For 9 films that contain selenium, the electron affinity, minimum direct gap and ionisation energy were calculated with HSE06 using VASP, and the results are collected below. The crystal structures were relaxed with PBE before these calculations.

```
crystal          crystal structure    film  electron affinity (eV)  minimum direct gap (eV)  ionisation energy (eV)
Pb6SeS5(100)                  C2/m  19.2 Å                   3.876                    0.847                   4.722
SnPbSe2(100)                P4/nmm   8.7 Å                   3.429                    1.375                   4.798
Pb3TeSeS(11-20)               P3m1   6.6 Å                   3.795                    1.401                   4.971
Pb3SeS2(100)                  C2/m  12.9 Å                   3.416                    1.579                   4.995
NaBiTeSe(11-20)                R3m   4.4 Å                   2.930                    2.653                   5.354
MgPbSeS(11-20)                 R3m   4.0 Å                   2.611                    3.474                   5.907
BiSeI(010)                    Pnma   6.3 Å                   3.937                    2.133                   6.070
Mg2SeS(11-20)                 P3m1   6.2 Å                   2.893                    3.823                   6.672
LuYSe2F2(11-20)               R-3m   4.0 Å                   3.257                    3.858                   6.965
```

A larger electron affinity tends to come with a smaller minimum direct gap in this table. It does not hold for BiSeI(010) and SnPbSe2(100). Here the crystal with the larger electron affinity, BiSeI(010) (3.937 eV against 3.429 eV), is also the one whose minimum direct gap is larger (2.133 eV against 1.375 eV). BiSeI(010) has the largest electron affinity in the table, at 3.937 eV, and MgPbSeS(11-20) the smallest, at 2.611 eV.